Calculations with PW91 in GPAW have given us the band gaps of 10 crystals of space group R3, which are set out in the table below. We took the crystal structures as relaxed earlier with PBEsol. The mean atomic mass depends only on the formula, so it is not an outcome of the calculations.

| crystal | mean atomic mass (u) | band gap (eV) |
|---|---|---|
| NaTi2BiO6 | 42.37 | 2.7 |
| NaLiNb2O6 | 31.17 | 3.2 |
| Co4Si3Ge | 49.08 | 0.0 |
| Al3Pt4Ge | 116.74 | 0.0 |
| Al3Pd3PtGe | 83.49 | 0.0 |
| Al3Pd4Ge | 72.41 | 0.0 |
| AlGaIn2O6 | 42.23 | 2.2 |
| Zn3SeS2 | 56.54 | 1.8 |
| NaTiSnBiO6 | 49.45 | 2.3 |
| Li2NbSbO6 | 32.45 | 3.1 |

In most cases, the crystals whose band gap is larger are those whose mean atomic mass is lower. Against this trend, Zn3SeS2 combines a larger band gap than Co4Si3Ge (1.8 eV versus 0.0 eV) with a mean atomic mass that is higher (56.54 u versus 49.08 u). The 4 crystals that contain germanium have a mean band gap of 0.0 eV, against 2.6 eV for the remaining ones. The band gaps obtained with PW91 generally fall short of measured values.